**Tabulated distance to the site's neighbours and substitution energy for lead-doped crystals**

Each of the 18 lead-doped crystals in the table has been treated with r2SCAN in the unnamed code, and the distance to the site's neighbours and substitution energy given there are the results of these calculations.

```
crystal     crystal structure                      defect  mean distance to neighbours (Å)  substitution energy (eV)
ScTaO4                   P2/c  Pb-doped, cell of 24 atoms                             2.29                      8.15
Ga4InCu3O8               Pmm2  Pb-doped, cell of 32 atoms                             2.20                      4.81
GaAgO2                   R-3m  Pb-doped, cell of 52 atoms                             2.20                      4.25
PtN2                     Pa-3  Pb-doped, cell of 48 atoms                             2.22                      2.94
BaIn2O4                P2_1/m  Pb-doped, cell of 28 atoms                             2.35                      2.55
Sr6TaO8                 Fm-3m  Pb-doped, cell of 30 atoms                             2.80                      2.32
AlGaInAs3                  Cm  Pb-doped, cell of 36 atoms                             2.76                      1.75
Ga2InAs2P                P3m1  Pb-doped, cell of 24 atoms                             2.69                      1.64
SrCu2Sb2                 Cmme  Pb-doped, cell of 30 atoms                             2.73                      1.12
AgInTe2                 I-42d  Pb-doped, cell of 32 atoms                             3.01                      0.99
Cu3AsS4                Pmn2_1  Pb-doped, cell of 32 atoms                             2.81                      0.92
Rh                        fcc  Pb-doped, cell of 27 atoms                             2.75                      0.92
InAgSe2                 I-42d  Pb-doped, cell of 32 atoms                             2.94                      0.77
Li2MgBi                P4/mmm  Pb-doped, cell of 32 atoms                             3.09                      0.70
GaCuSiO4                   Cc  Pb-doped, cell of 42 atoms                             2.37                      0.40
GaInSb2                    Cm  Pb-doped, cell of 32 atoms                             3.17                     −0.02
Ti                     P6/mmm  Pb-doped, cell of 36 atoms                             3.02                     −0.04
Cs3Sb2Br9               P-3m1  Pb-doped, cell of 28 atoms                             2.93                     −0.09
```

At the upper end of the substitution energy values stands Pb-doped ScTaO4 with 8.15 eV. The lower end is held by Pb-doped Cs3Sb2Br9, with −0.09 eV. Where the distance to the site's neighbours is larger, the substitution energy is usually lower. Counter to this trend, the distance to the site's neighbours of Pb-doped Sr6TaO8 (2.80 Å) is larger than that of Pb-doped GaCuSiO4 (2.37 Å), and yet the substitution energy of Pb-doped Sr6TaO8 (2.32 eV) is higher than that of Pb-doped GaCuSiO4 (0.40 eV). All defects considered here are neutral. Their energies are given for atoms exchanged with the pure elements.